Lithium interstitials: calculated maximum shift of a host atom and defect formation energy

Using UPET 0.3.1 at the PET-OMAD-S level, the maximum shift of a host atom and defect formation energy were computed for 12 lithium interstitials, and the table below reports them.

```
crystal     crystal structure                                                                       defect  max. shift of a host atom (Å)  defect formation energy (eV)
Sc3AlN4                 Pm-3m                                            Li interstitial, cell of 33 atoms                           0.58                          2.26
SnS2                    Fd-3m                                            Li interstitial, cell of 25 atoms                           0.03                         −2.09
LiAu2               CdI2 type  Li interstitial, +1.2% biaxial strain in the (0001) plane, cell of 28 atoms                           0.24                          0.91
InP                     I-4m2     Li interstitial, +2% biaxial strain in the (001) plane, cell of 33 atoms                           0.09                         −0.88
MgSnN2                  P-6m2                                            Li interstitial, cell of 33 atoms                           0.15                         −0.40
ZnS                  wurtzite                                            Li interstitial, cell of 37 atoms                           0.13                         −0.12
PbSe                rock salt                                            Li interstitial, cell of 33 atoms                           0.33                         −0.81
Sn                    diamond                                            Li interstitial, cell of 33 atoms                           0.08                         −0.61
Li                        bcc                                            Li interstitial, cell of 55 atoms                           1.21                          0.64
Ba3ZrSn2O9             P4/mmm                                            Li interstitial, cell of 31 atoms                           0.38                          0.43
ZnCdHg2S4                Amm2                                            Li interstitial, cell of 33 atoms                           0.13                         −1.19
GaP                 rock salt                                            Li interstitial, cell of 33 atoms                           0.25                         −0.32
```

The highest defect formation energy in this set belongs to the Li interstitial in Sc3AlN4 (2.26 eV), and the lowest defect formation energy belongs to the Li interstitial in SnS2 (−2.09 eV). Comparing the columns shows that a larger maximum shift of a host atom mostly accompanies a higher defect formation energy, even if the pattern has exceptions. One exception is the Li interstitial in ZnS compared with the Li interstitial in PbSe. Although the defect formation energy of the Li interstitial in ZnS is higher, at −0.12 eV against −0.81 eV, its maximum shift of a host atom of 0.13 Å is smaller than the 0.33 Å of the Li interstitial in PbSe. If the crystals that contain sulfur are taken separately, their 3 values of defect formation energy average −1.13 eV, whereas the others average 0.14 eV.

All defects are treated as neutral, with energies given for atoms exchanged with the pure elements.